The table below gives the defect formation energy, density of states near the Fermi level and maximum shift of a host atom of 15 point defects in crystals that contain molybdenum, as calculated with r2SCAN in the unnamed code.

```
crystal     crystal structure                                                     defect  defect formation energy (eV)  DOS within 0.4 eV of the Fermi level (states/eV per atom)  max. shift of a host atom (Å)
TiMo2SiC4                P3m1                  C vacancy (site 6 of 8), cell of 47 atoms                          0.65                                                        0.5                          0.504
MoSiGe                   I4mm                           C interstitial, cell of 28 atoms                          4.15                                                        0.2                          0.197
WMoN2                  Pmc2_1                               Mo vacancy, cell of 31 atoms                          0.41                                                        0.4                          0.142
TiCo6Mo                 P-6m2                           H interstitial, cell of 25 atoms                          0.06                                                        0.8                          0.119
MoB4                     Immm                           H interstitial, cell of 41 atoms                          1.48                                                        0.1                          0.100
NbMoN2                   P3m1          Mo-on-Nb antisite (site 2 of 2), cell of 32 atoms                          1.12                                                        0.3                          0.097
Ta3WMo2                  Amm2  Ta vacancy (next to 4 Mo, 8 Ta and 2 W), cell of 23 atoms                          3.63                                                        0.7                          0.095
Ru3Mo                P6_3/mmc                               Mo vacancy, cell of 23 atoms                          3.33                                                        1.0                          0.093
W5Mo2C7                    Cm                           H interstitial, cell of 43 atoms                          0.62                                                        0.1                          0.067
W7Mo                     C2/m                           H interstitial, cell of 33 atoms                          0.81                                                        0.4                          0.066
Ta2Mo2AsP3                 Cm           As-on-P antisite (site 3 of 3), cell of 24 atoms                          0.78                                                        0.3                          0.054
TaWMo2N4                P-6m2                         W-on-Mo antisite, cell of 32 atoms                          0.56                                                        0.3                          0.048
WMo7N8                   Pmm2                  N vacancy (site 4 of 4), cell of 31 atoms                          1.62                                                        0.4                          0.043
Ti3Al2Mo                P-3m1                        Ti-on-Mo antisite, cell of 54 atoms                          0.89                                                        0.6                          0.030
WMo                      Imma                         W-on-Mo antisite, cell of 36 atoms                          0.01                                                        0.5                          0.002
```

When the crystals are compared by maximum shift of a host atom and by defect formation energy, no clear connection between the two is found. Of all crystals listed, the C vacancy in TiMo2SiC4 has the largest maximum shift of a host atom, at 0.504 Å, and the W-on-Mo antisite in WMo the smallest, at 0.002 Å. The mean maximum shift of a host atom is 0.218 Å among the 3 crystals that contain titanium and 0.084 Å among the others.

All defects are neutral, and the energies given are for atoms exchanged with the pure elements.